Crystals that contain phosphorus, with computed formation energy, band gap and effective hole mass

The table below lists the formation energy, band gap and effective hole mass of 10 crystals that contain phosphorus, as calculated with PBE in VASP 6.6.1. Unlike the other columns, the mean atomic mass is obtained from the formula alone and was not calculated.

```
crystal        structure  formation energy (eV/atom)  band gap (eV)  mean atomic mass (u)  hole mass (mₑ)
AlGa2In2As2P3         Cm                      -0.340            0.7                    64             0.1
Al2InAsP2           P3m1                      -0.424            0.8                    51             0.2
Al7Sb3As3P            P1                      -0.344            1.3                    58             0.2
AlGa4P5               Cm                      -0.463            1.7                    46             0.2
Al4As3P               Pc                      -0.519            1.5                    45             0.3
Al2Ga3AsP4          Imm2                      -0.484            1.4                    46             0.3
Al3AsP2           Cmc2_1                      -0.577            1.9                    36             0.4
InPS4                I-4                      -0.373            2.4                    46             0.9
Rb3PBr6            Fm-3m                      -1.204            2.5                    77             1.1
LaCuPCl              R3m                      -0.960            1.9                    67             1.6
```

The largest effective hole mass in the table is found for LaCuPCl, at 1.6 mₑ, and the smallest effective hole mass for AlGa2In2As2P3, at 0.1 mₑ. On the whole, a larger effective hole mass is accompanied by a larger band gap, though some exceptions occur. Exceptions do occur. For Al2Ga3AsP4, an effective hole mass of 0.3 mₑ is found together with a band gap of 1.4 eV, and for AlGa4P5, an effective hole mass of 0.2 mₑ together with a band gap of 1.7 eV. Thus Al2Ga3AsP4 has the larger effective hole mass, but its band gap is smaller. Averaged over the 7 crystals that contain aluminium, the effective hole mass comes to 0.2 mₑ, against 1.2 mₑ for the crystals that do not.

Band gaps obtained with PBE tend to fall below the measured values.